Bulk modulus, longitudinal speed of sound, density and shear modulus across crystals that contain potassium

This page collects the calculated bulk modulus, longitudinal speed of sound, density and shear modulus of 16 crystals that contain potassium, obtained with PET-MAD-S 1.6 in UPET 0.3.1.

```
crystal           structure  bulk modulus (GPa)  longitudinal speed of sound (km/s)  density (g/cm³)  shear modulus (GPa)
KAsTe2               P4/mbm                  17                                 2.5              4.5                    8
RbKCd2F6              Fm-3m                  65                                 4.7              4.5                   26
K2YTe2F                Cmmm                  36                                 3.8              3.9                   15
CsKSnCl6              F-43m                  13                                 2.7              3.1                    7
RbKTiCl6              F-43m                  15                                 3.1              2.6                    8
K3AuSi3Ge            Pmn2_1                  24                                 3.4              3.3                   10
KTlI2                 P-3m1                  13                                 2.1              4.7                    6
KSr2AsI2              P-6m2                  23                                 3.1              3.9                   11
KYS2                   R-3m                  46                                 5.4              3.1                   31
K2TaBiO6             P4/mmm                 144                                 6.5              6.9                  108
KSn3P3                 Pnma                  20                                 3.1              4.0                   14
KInSn          half-Heusler                  26                                 3.2              4.5                   14
K3NaAu8                P3m1                  63                                 2.9             10.7                   22
KTaS3      cubic perovskite                  90                                 5.7              4.6                   46
Cs3KSe6                  Cm                  12                                 2.2              4.0                    6
KSnPBr2               P-6m2                  29                                 3.6              3.6                   14
```

In most cases, a crystal with a higher shear modulus also has a higher bulk modulus. Not all crystals follow this. KSn3P3 has a higher shear modulus than K3AuSi3Ge (14 GPa against 10 GPa) but a lower bulk modulus (20 GPa against 24 GPa).